Crystals that contain silicon: bulk modulus and elastic constant C44

We now look at 12 crystals that contain silicon. Their bulk modulus and elastic constant C44, as given below, come from PET-OMAD-S+D3(BJ) calculations carried out in UPET.

| crystal | bulk modulus (GPa) | C44 (GPa) |
|---|---|---|
| Zr3Si3N8 (P-6) | 72.2 | 13 |
| ZrSiC2 (R3m) | 166.6 | 22 |
| HfSiC2 (P6_3mc) | 176.2 | 36 |
| Mg2SiSe4 (spinel) | 66.8 | 39 |
| Hf3Si3N8 (P-6) | 136.6 | 48 |
| SiSnC2 (P3m1) | 170.6 | 87 |
| Si5PbC6 (P3m1) | 195.7 | 106 |
| Si5SnC6 (P3m1) | 202.4 | 120 |
| Si7SnC8 (R3m) | 205.4 | 126 |
| Si5SnC6 (P31m) | 205.1 | 132 |
| Si5GeC4 (I-4) | 181.8 | 146 |
| Si5GeC6 (P3m1) | 214.3 | 146 |

There is a general tendency for the bulk modulus to be higher in crystals whose elastic constant C44 is higher. Compare Si5GeC4 with Si7SnC8. Although the elastic constant C44 of Si5GeC4 (146 GPa) is higher than that of Si7SnC8 (126 GPa), the bulk modulus of Si5GeC4 (181.8 GPa) is lower than that of Si7SnC8 (205.4 GPa). We see the same kind of departure when comparing Mg2SiSe4 with ZrSiC2. Here Mg2SiSe4 has the higher elastic constant C44, 39 GPa as opposed to 22 GPa, and yet its bulk modulus (66.8 GPa) is lower than that of ZrSiC2 (166.6 GPa). Averaged over the 9 crystals that contain carbon, the elastic constant C44 is 102 GPa, compared with 33 GPa for the remaining crystals. The series Si5GeC6 146 GPa, Si5SnC6 (P3m1) 120 GPa, Si5PbC6 106 GPa changes only one element, taken from successive rows of one group. The elastic constant C44 drops at every step.